Here we compare 10 crystals that contain sulfur in terms of their formation energy and minimum direct gap. The values were computed with r2SCAN+D3(BJ), using GPAW. Unlike the other columns, the mean atomic mass is not calculated but read off from the formula.

```
crystal            formation energy (eV/atom)  mean atomic mass (u)  minimum direct gap (eV)
ZrHf2TiSe6S2 (Cm)                      -1.576                 86.17                    0.248
MoSeS (P3m1)                           -0.908                 68.99                    1.035
ZrSn3S8 (Cm)                           -0.894                 58.65                    1.159
Cu2SO4 (P2/c)                          -0.846                 31.88                    1.222
InS (P-6m2)                            -0.768                 73.44                    1.229
Sb4Se3S3 (Pmn2_1)                      -0.335                 82.01                    1.318
Sb2S3 (C2/m)                           -0.351                 67.94                    1.398
Mo3SnS8 (P-6m2)                        -0.793                 55.25                    1.419
Sb2S3 (Pnma)                           -0.392                 67.94                    1.584
Sb2TeS2 (I4_1md)                       -0.118                 87.05                    1.688
```

In this set, no crystal exceeds Sb2TeS2 in minimum direct gap (1.688 eV), and none falls below ZrHf2TiSe6S2 (0.248 eV). There is a general tendency for the formation energy to be higher where the minimum direct gap is larger. Compare Mo3SnS8 with Sb4Se3S3. Although Mo3SnS8 has the larger minimum direct gap (1.419 eV versus 1.318 eV), its formation energy of -0.793 eV/atom is lower than that of Sb4Se3S3, which is -0.335 eV/atom. If we separate out the 3 crystals that contain selenium, their mean minimum direct gap comes to 0.867 eV, while the rest average 1.386 eV.